The table below lists the formation energy and effective electron mass of 12 crystals of space group R-3m, calculated with PBEsol in the unnamed code.

```
crystal     formation energy (eV/atom)  electron mass (mₑ)
Na3AgO2                         −0.847               0.775
Mg6SnO7                         −2.442               0.758
CaPbCl4                         −1.817               0.720
CdCN2                            0.064               0.696
ScAgO2                          −2.324               0.587
Cs4PdPt                          0.079               0.516
AlAgO2                          −2.019               0.498
GaCuO2                          −1.377               0.472
AgBiO2                          −0.604               0.414
BaHgS2                          −1.148               0.414
Y2ScGaN4                        −1.401               0.305
Mg3ZnSn2O8                      −2.098               0.240
```

For these crystals, knowing the effective electron mass tells you little about the formation energy. Na3AgO2 has the largest effective electron mass in the table, 0.775 mₑ, and Mg3ZnSn2O8 the smallest, 0.240 mₑ.